Each row of the table is one of 12 gold-doped crystals. The columns give the gap between filled and empty levels and maximum atomic spin moment. These are results of PBE calculations in Quantum ESPRESSO.

\begin{tabular}{lrrrr}
\hline
crystal & crystal structure & defect & gap between filled and empty levels (eV) & max. spin moment of an atom (μB) \\
\hline
MgZnH4O4 & – & Au-doped, sheet, cell of 40 atoms & 0.6 & 0.46 \\
MgHfSi2O7 & C2 & Au-doped, cell of 44 atoms & 0.6 & 0.48 \\
HgSO4 & – & Au-doped, sheet, cell of 24 atoms & 0.5 & 0.33 \\
MgSn2O3 & P2\_1/m & Au-doped, cell of 24 atoms & 0.4 & 0.41 \\
Zn2SiO4 & I-42d & Au-doped, cell of 28 atoms & 0.4 & 0.33 \\
ZnBeO2 & I-42d & Au-doped, cell of 32 atoms & 0.2 & 0.23 \\
MgZnGe2O6 & R3 & Au-doped, cell of 40 atoms & 0.0 & 0.44 \\
MgZn2CdO4 & Pm & Au-doped, cell of 32 atoms & 0.0 & 0.19 \\
In2CdO4 & spinel & Au-doped, cell of 28 atoms & 0.0 & 0.39 \\
LiMg6GaO8 & P4/mmm & Au-doped, cell of 32 atoms & 0.0 & 0.44 \\
NaYZnN2 & I4mm & Au-doped, cell of 25 atoms & 0.0 & 0.31 \\
MnSe & NiAs type & Au-doped, cell of 36 atoms & 0.0 & 4.06 \\
\hline
\end{tabular}

The maximum atomic spin moment ranges from 0.19 μB for Au-doped MgZn2CdO4 to 4.06 μB for Au-doped MnSe. There is no clear link between the gap between filled and empty levels and the maximum atomic spin moment in this set.